## Volume per atom and Fermi velocity for crystals that contain mercury

Calculated values of volume per atom and Fermi velocity follow for 6 crystals that contain mercury. Method: rSCAN. Program: VASP.

```
crystal             volume per atom (Å³)  mean Fermi velocity (×10⁵ m/s)
BaHgBi (P-6m2)                     37.10                           3.765
YHg (CsCl type)                    25.50                           4.567
HgPbTe2 (R-3m)                     31.58                           6.080
HgSnTeSe (Pmm2)                    29.22                           7.147
AuHg3 (Cu3Au type)                 21.91                          10.030
LiHg (CsCl type)                   17.83                          12.436
```

- Of the crystals listed, BaHgBi has the largest volume per atom (37.10 Å³). The smallest belongs to LiHg (17.83 Å³).
- Crystals with a larger volume per atom mostly have a lower Fermi velocity.
- HgPbTe2 and YHg are an exception. The volume per atom of HgPbTe2, 31.58 Å³, exceeds that of YHg, 25.50 Å³, yet the Fermi velocity of HgPbTe2 is higher: 6.080 ×10⁵ m/s against 4.567 ×10⁵ m/s.